Let us work through a set of 16 crystals of space group Imm2. Their volume per atom and density were calculated with SIESTA at the PBEsol level and are listed below. One column is different: the mean atomic mass is simply taken from the formula of each crystal. These calculations say nothing about whether each crystal can be made, and a few exist only on paper.

```
crystal      volume per atom (Å³)  density (g/cm³)  mean atomic mass (u)
NaNO2                       13.33            2.149                  17.2
AlB2P3                      14.42            2.716                  23.6
VCrP2                       12.48            5.487                  41.2
BaSrTi2O6                   12.29            5.631                  41.7
Al2GaAsP2                   21.42            3.366                  43.4
Co3PdRuSi10                 13.68            5.384                  44.3
HfTi3NbN5                   10.10            7.975                  48.5
BaSrRu2O6                   12.40            7.007                  52.3
LaZn2Si2                    18.19            5.950                  65.2
NiRu5Si3Ge3                 12.93            9.271                  72.2
AlGa4SbAs4                  24.39            4.953                  72.7
Ge3Sn4C3                    20.23            5.982                  72.9
AlIn2As3                    26.56            5.015                  80.2
Al2In2Sb3As                 24.65            6.096                  90.5
GeSb2Te2Se2                 29.39            5.886                 104.2
SnPb2TeSe2                  30.00            7.551                 136.4
```

Of all the crystals listed, SnPb2TeSe2 has the largest volume per atom, 30.00 Å³, while HfTi3NbN5 has the smallest, 10.10 Å³. As a rule, mean atomic mass and volume per atom move together in this table. A higher mean atomic mass tends to come with a larger volume per atom, though not in every case. An exception appears with HfTi3NbN5 and NaNO2. Although HfTi3NbN5 has the higher mean atomic mass (48.5 u against 17.2 u), its volume per atom of 10.10 Å³ is smaller than the 13.33 Å³ of NaNO2. A further exception is found with BaSrRu2O6 and AlB2P3. Of the two, BaSrRu2O6 has the higher mean atomic mass, 52.3 u compared with 23.6 u for AlB2P3, but its volume per atom is smaller, at 12.40 Å³ against 14.42 Å³. The mean atomic mass alone does not settle the volume per atom. For NiRu5Si3Ge3 and AlGa4SbAs4, the mean atomic mass is 72.2 u and 72.7 u, nearly equal, but the volume per atom is 12.93 Å³ and 24.39 Å³. The mean volume per atom is 26.14 Å³ for the 3 crystals that contain antimony and 16.77 Å³ for those that do not.